# Results for point defects in crystals that contain oxygen: maximum atomic spin moment and gap between filled and empty levels

Calculated maximum atomic spin moment and gap between filled and empty levels (method MS2, code VASP) are tabulated for 7 point defects in crystals that contain oxygen. The structures used here come from an earlier relaxation with r2SCAN.

| crystal | crystal structure | defect | max. spin moment of an atom (μB) | gap between filled and empty levels (eV) |
|---|---|---|---|---|
| CaCO3 | R-3c | Ca vacancy, cell of 39 atoms | 0.15 | 0.000 |
| LaTiNO2 | I2_12_12_1 | 25% Cl | 0.48 | 0.000 |
| ScAlO3 | R3c | 25% Zr | 0.52 | 0.000 |
| LaY2Sc3O9 | Cm | Ca-doped, cell of 30 atoms | 0.53 | 0.428 |
| Zr3HfO8 | Pmm2 | 12.5% N | 0.54 | 1.563 |
| ZrSiGeSnO8 | Pm | 6.25% N | 0.61 | 1.611 |
| Na2SiO3 | Cmc2_1 | Si vacancy, cell of 35 atoms | 0.84 | 1.112 |

Where the gap between filled and empty levels is larger, the maximum atomic spin moment is usually larger too. The trend does not hold for Zr3HfO8 with 12.5% N compared with the Si vacancy in Na2SiO3. With a gap between filled and empty levels of 1.563 eV against 1.112 eV, Zr3HfO8 with 12.5% N still has the smaller maximum atomic spin moment, 0.54 μB against 0.84 μB.